### Computed formation energy, mean nearest-neighbour distance and density for crystals that contain tin

For 13 crystals that contain tin, the table gives the formation energy, mean nearest-neighbour distance and density. These are calculated values, obtained with SevenNet-l3i5 in SevenNet 0.13.0. The mean atomic mass is not a result of the calculations. It follows directly from the formula.

| crystal | structure | formation energy (eV/atom) | mean atomic mass (u) | mean nearest-neighbour distance (Å) | density (g/cm³) |
|---|---|---|---|---|---|
| SiSn | Amm2 | 0.1520 | 73.40 | 2.5314 | 4.39 |
| ZnSnAs2 | R3m | −0.1643 | 83.48 | 2.5414 | 5.26 |
| Nb6AlSn | Pm-3 | −0.1792 | 87.89 | 2.6634 | 7.96 |
| ZrSnS4 | Pc | −0.7904 | 56.36 | 2.5902 | 4.41 |
| LaAuSn | P6_3mc | −0.8813 | 151.53 | 2.9605 | 9.44 |
| ZrSnS3 | R3m | −0.9915 | 61.22 | 2.4987 | 3.81 |
| Zn2SnO3 | Imm2 | −1.2182 | 49.58 | 2.0616 | 5.65 |
| TiSn3O8 | P3m1 | −1.6832 | 44.33 | 1.8810 | 2.58 |
| SiGe2SnO8 | P1 | −1.8164 | 35.00 | 1.7246 | 3.07 |
| SnSiO4 | R-3m | −1.9856 | 35.13 | 1.6950 | 2.56 |
| SnF2 | rutile | −2.2411 | 52.24 | 2.3836 | 4.45 |
| Sr2HfSnO6 | P4/mmm | −2.7813 | 56.84 | 2.2283 | 6.72 |
| ZrHf2SnO8 | R3m | −2.8885 | 57.91 | 2.2000 | 8.62 |

If you sort the crystals by mean nearest-neighbour distance, the mean atomic mass mostly increases along with it, though a few crystals break the pattern. The trend does not hold for ZrSnS4 and ZrSnS3. With 2.5902 Å against 2.4987 Å, ZrSnS4 has the larger mean nearest-neighbour distance, and still its mean atomic mass, at 56.36 u, is lower than that of ZrSnS3, at 61.22 u. A second exception is SnF2 against ZrHf2SnO8: SnF2 has the larger mean nearest-neighbour distance (2.3836 Å against 2.2000 Å), yet its mean atomic mass of 52.24 u is lower than the 57.91 u of ZrHf2SnO8. The mean nearest-neighbour distance spans from 1.6950 Å for SnSiO4 to 2.9605 Å for LaAuSn.